We calculated the minimum direct gap, volume per atom and effective hole mass of 15 crystals that contain germanium. The method was r2SCAN+D3(BJ). The calculations ran in GPAW. The mean atomic mass comes from the formula alone. No calculation was needed for it.

```json
[
  {"crystal": "GeBiTe3 (R-3)", "mean atomic mass (u)": 132.88, "minimum direct gap (eV)": 0.6, "volume per atom (Å³)": 33.783, "hole mass (mₑ)": 0.503},
  {"crystal": "CsGeI2Br (P4/mmm)", "mean atomic mass (u)": 107.85, "minimum direct gap (eV)": 0.5, "volume per atom (Å³)": 38.820, "hole mass (mₑ)": 0.049},
  {"crystal": "KGeI3 (cubic perovskite)", "mean atomic mass (u)": 98.49, "minimum direct gap (eV)": 0.4, "volume per atom (Å³)": 40.363, "hole mass (mₑ)": 0.036},
  {"crystal": "GeSn2Se6 (P-31m)", "mean atomic mass (u)": 87.10, "minimum direct gap (eV)": 1.0, "volume per atom (Å³)": 25.169, "hole mass (mₑ)": 0.403},
  {"crystal": "GeBr4 (P-43m)", "mean atomic mass (u)": 78.45, "minimum direct gap (eV)": 2.7, "volume per atom (Å³)": 35.938, "hole mass (mₑ)": 2.519},
  {"crystal": "GeSnSe3S (Pm)", "mean atomic mass (u)": 76.72, "minimum direct gap (eV)": 0.6, "volume per atom (Å³)": 23.619, "hole mass (mₑ)": 0.542},
  {"crystal": "GeSnSe3S (P3m1)", "mean atomic mass (u)": 76.72, "minimum direct gap (eV)": 0.8, "volume per atom (Å³)": 23.669, "hole mass (mₑ)": 0.453},
  {"crystal": "GeSn3Se4S4 (P-3m1)", "mean atomic mass (u)": 72.74, "minimum direct gap (eV)": 0.8, "volume per atom (Å³)": 23.622, "hole mass (mₑ)": 0.538},
  {"crystal": "GeSnSe2S2 (C2/m)", "mean atomic mass (u)": 68.90, "minimum direct gap (eV)": 0.8, "volume per atom (Å³)": 23.208, "hole mass (mₑ)": 0.473},
  {"crystal": "GeSnSe2S2 (Pm)", "mean atomic mass (u)": 68.90, "minimum direct gap (eV)": 0.7, "volume per atom (Å³)": 22.845, "hole mass (mₑ)": 0.564},
  {"crystal": "Al2GeSe (I-42d)", "mean atomic mass (u)": 51.39, "minimum direct gap (eV)": 1.7, "volume per atom (Å³)": 23.466, "hole mass (mₑ)": 0.528},
  {"crystal": "Ge2CO2 (I-4m2)", "mean atomic mass (u)": 37.85, "minimum direct gap (eV)": 2.0, "volume per atom (Å³)": 11.756, "hole mass (mₑ)": 0.648},
  {"crystal": "GeO2 (rutile)", "mean atomic mass (u)": 34.88, "minimum direct gap (eV)": 2.4, "volume per atom (Å³)": 9.283, "hole mass (mₑ)": 1.292},
  {"crystal": "Si3GeS8 (I-42m)", "mean atomic mass (u)": 34.45, "minimum direct gap (eV)": 1.8, "volume per atom (Å³)": 21.065, "hole mass (mₑ)": 0.927},
  {"crystal": "GeSiC2 (P-6m2)", "mean atomic mass (u)": 31.18, "minimum direct gap (eV)": 1.9, "volume per atom (Å³)": 14.997, "hole mass (mₑ)": 0.542}
]
```

- KGeI3 has the largest volume per atom, with 40.363 Å³. GeO2 has the smallest, with 9.283 Å³.
- Crystals with a larger volume per atom mostly have a higher mean atomic mass as well.
- The tendency does not hold for KGeI3 and GeBiTe3. The volume per atom of KGeI3 is 40.363 Å³, that of GeBiTe3 is 33.783 Å³. The mean atomic mass of KGeI3 is 98.49 u, that of GeBiTe3 is 132.88 u, so it is lower for KGeI3.
- Si3GeS8 and Ge2CO2 also depart from the tendency: Si3GeS8 has the larger volume per atom (21.065 Å³ against 11.756 Å³), yet its mean atomic mass is lower (34.45 u against 37.85 u).